Crystals of space group Pmmm: Fermi velocity and density of states near the Fermi level

The numbers below are calculated, not measured: Fermi velocity and density of states near the Fermi level for 20 crystals of space group Pmmm, obtained with PBEsol in GPAW. The crystal structures were relaxed beforehand with PBE, not with the method used for these values. Only the mean atomic mass is not a result of the calculations, since it is just the formula weight divided by the number of atoms.

| crystal | mean atomic mass (u) | mean Fermi velocity (×10⁵ m/s) | DOS within 0.2 eV of the Fermi level (states/eV per atom) |
|---|---|---|---|
| TiNbSi2 | 49.24 | 4.5 | 0.6 |
| Al2NiPt | 76.93 | 7.5 | 0.4 |
| MnFePdPt | 103.07 | 3.1 | 1.1 |
| ZrTaGe2 | 104.36 | 5.8 | 0.5 |
| CoNiMo2 | 77.38 | 3.3 | 0.8 |
| MnCoNi2 | 57.81 | 2.4 | 1.1 |
| CoAgW2 | 133.62 | 3.1 | 1.0 |
| Ta2AuPd | 166.32 | 5.5 | 0.6 |
| HfTiSi2 | 70.63 | 4.3 | 0.5 |
| MnFe2Co | 56.39 | 2.5 | 1.0 |
| Al3In | 48.94 | 11.7 | 0.4 |
| TiAlCoMo | 57.43 | 3.0 | 1.1 |
| TiTaAlCo | 78.68 | 3.3 | 1.0 |
| MnFeNi2 | 57.04 | 2.9 | 1.0 |
| CoNiRu2 | 79.94 | 3.4 | 1.3 |
| TiAlCoW | 79.41 | 3.1 | 1.1 |
| FeNiPdPt | 104.01 | 3.0 | 0.8 |
| MnFeNiPt | 91.14 | 3.0 | 1.1 |
| Ta2AgAu | 166.69 | 4.8 | 0.8 |
| TaNbSiGe | 93.64 | 7.1 | 0.5 |

- There is a general tendency for the Fermi velocity to be lower when the density of states near the Fermi level is higher, but it is a tendency, not a strict rule.
- Compare CoNiRu2 with MnFe2Co. Although CoNiRu2 has the higher density of states near the Fermi level, 1.3 states/eV per atom against 1.0 states/eV per atom, its Fermi velocity of 3.4 ×10⁵ m/s is higher than that of MnFe2Co, 2.5 ×10⁵ m/s.
- Likewise, MnFePdPt does not follow the pattern when compared with MnFeNi2. Its density of states near the Fermi level is higher, at 1.1 states/eV per atom against 1.0 states/eV per atom, while its Fermi velocity, at 3.1 ×10⁵ m/s, is higher than that of MnFeNi2, which is 2.9 ×10⁵ m/s.
- The highest Fermi velocity in the table belongs to Al3In (11.7 ×10⁵ m/s). The lowest belongs to MnCoNi2 (2.4 ×10⁵ m/s).

Not every crystal in this list can necessarily be made. Calculations of this kind cannot show that, and some of the entries exist only on paper.